### Calculated values of work function and density of states near the Fermi level across films that contain phosphorus

Using PySCF at the WC level, we calculated the work function and density of states near the Fermi level of 6 films that contain phosphorus. The results are tabulated below. The crystal structures were relaxed beforehand with PBEsol.

```
crystal      crystal structure                    film  work function (eV)  DOS within 0.2 eV of the Fermi level (states/eV per atom)
Nb2AsP(010)               Imm2                   6.8 Å               4.735                                                       0.58
CrP2(100)                    –  7 Å, Cr at the surface               4.677                                                       0.54
WP(100)                      –   8 Å, P at the surface               5.241                                                       0.53
CrMoP4(100)                  –  7 Å, Mo at the surface               4.570                                                       0.53
W3BiP2(100)                  –  8 Å, Bi at the surface               4.501                                                       0.52
Ba2P(10-11)               R-3m                  11.7 Å               1.748                                                       0.46
```

The density of states near the Fermi level and the work function broadly move together: crystals with a higher density of states near the Fermi level mostly show a larger work function. The tendency does not hold for CrP2(100) and WP(100). The density of states near the Fermi level is 0.54 states/eV per atom for CrP2(100) and 0.53 states/eV per atom for WP(100), while the work function is 4.677 eV and 5.241 eV respectively, so the work function of CrP2(100) is smaller. The largest work function in the table belongs to WP(100), at 5.241 eV, and the smallest to Ba2P(10-11), at 1.748 eV.